The table lists minimum direct gap, effective hole mass and formation energy for 10 crystals of three elements. All values were calculated with revPBE in SIESTA 5.4.2.

| crystal | structure | minimum direct gap (eV) | hole mass (mₑ) | formation energy (eV/atom) |
|---|---|---|---|---|
| Si3SnO8 | R3m | 2.72 | 2.0 | -2.0795 |
| Si2CO6 | C2 | 6.16 | 2.8 | -1.8489 |
| InBN2 | P3m1 | 0.78 | 0.3 | 0.1817 |
| ZrMoO5 | Pm | 1.29 | 1.9 | -2.4547 |
| CdPbSe2 | R-3m | 0.84 | 0.5 | -0.5601 |
| Mg6TeS5 | P3m1 | 1.42 | 0.5 | -1.3066 |
| HfP2S6 | Fdd2 | 2.32 | 1.8 | -0.7499 |
| ZnSiN2 | P3m1 | 0.61 | 0.6 | -0.4639 |
| LiTaO3 | R-3 | 4.49 | 1.9 | -2.6253 |
| YGaN2 | R-3m | 1.55 | 0.7 | -0.8152 |

The minimum direct gap ranges from 0.61 eV for ZnSiN2 to 6.16 eV for Si2CO6. Crystals with a larger minimum direct gap mostly have a larger effective hole mass as well.

The tendency does not hold for YGaN2 and ZrMoO5. The minimum direct gap is 1.55 eV for YGaN2 and 1.29 eV for ZrMoO5. The effective hole mass is 0.7 mₑ for YGaN2 and 1.9 mₑ for ZrMoO5, so smaller for YGaN2. 4 crystals here contain oxygen. Their mean minimum direct gap is 3.67 eV. For the others, it is 1.25 eV.